We report here the density and elastic constant C12 of 15 crystals that contain zinc, as calculated at the r2SCAN level in GPAW 26.7.0.

| crystal | density (g/cm³) | C12 (GPa) |
|---|---|---|
| HgZnTe2 (P3m1) | 6.81 | 32.9 |
| ZnCu (CsCl type) | 8.53 | 127.0 |
| MgZn3Se4 (P-4m2) | 4.74 | 28.2 |
| ZnIn2S4 (P-42m) | 4.19 | 37.2 |
| ZnNi3C (Pm-3m) | 8.06 | 131.9 |
| ZnCd2Te2Se (P3m1) | 5.64 | 34.0 |
| Zn3Te2Se (I-4m2) | 5.57 | 23.7 |
| ZnHgSe2 (P6_3mc) | 6.76 | 42.8 |
| HgZnTe2 (P-4m2) | 6.81 | 22.5 |
| ZnCdSe2 (I-42d) | 5.47 | 50.3 |
| Li2ZnGe (F-43m) | 4.41 | 35.4 |
| Zn2CdSe3 (P3m1) | 5.41 | 41.4 |
| Zn3HgSeS3 (P3m1) | 5.47 | 50.4 |
| Zn3HgSe4 (P-4m2) | 6.10 | 30.4 |
| TiZn (CsCl type) | 6.17 | 113.0 |

The highest elastic constant C12 in the table is that of ZnNi3C (131.9 GPa), and the lowest is that of HgZnTe2 (P-4m2) (22.5 GPa). The data show no consistent trend linking the density to the elastic constant C12. Crystals that contain tellurium, of which there are 4, show a mean elastic constant C12 of 28.3 GPa, against 62.5 GPa for the rest of the table.